### A table of mean nearest-neighbour distance and electron affinity for films with (100) faces

For 9 films with (100) faces, the mean nearest-neighbour distance and electron affinity were computed with r2SCAN+rVV10 in the unnamed code, and the results appear in the table.

| crystal | crystal structure | film | mean nearest-neighbour distance (Å) | electron affinity (eV) |
|---|---|---|---|---|
| ZrTi3O8(100) | Cmmm | 9.9 Å | 1.894 | 5.7 |
| PbSe2(100) | I4/mcm | 6.4 Å | 2.596 | 4.9 |
| CuSbS2(100) | Pnma | 9.0 Å | 2.335 | 4.8 |
| AlCu2BS4(100) | I-4 | 10.1 Å | 2.030 | 4.8 |
| InTlS2(100) | I4/mcm | 11.6 Å | 2.686 | 4.7 |
| Mg2AlAgS4(100) | I-42m | 5.7 Å | 2.272 | 4.4 |
| Cu2GeSe2S(100) | Cmc2_1 | 5.8 Å | 2.275 | 4.3 |
| Ga3As2P(100) | I-4m2 | 10.0 Å | 2.386 | 4.2 |
| ZrTiO4(100) | Pmma | 3.9 Å | 1.895 | 4.1 |

There was no obvious pattern connecting the mean nearest-neighbour distance to the electron affinity in this set.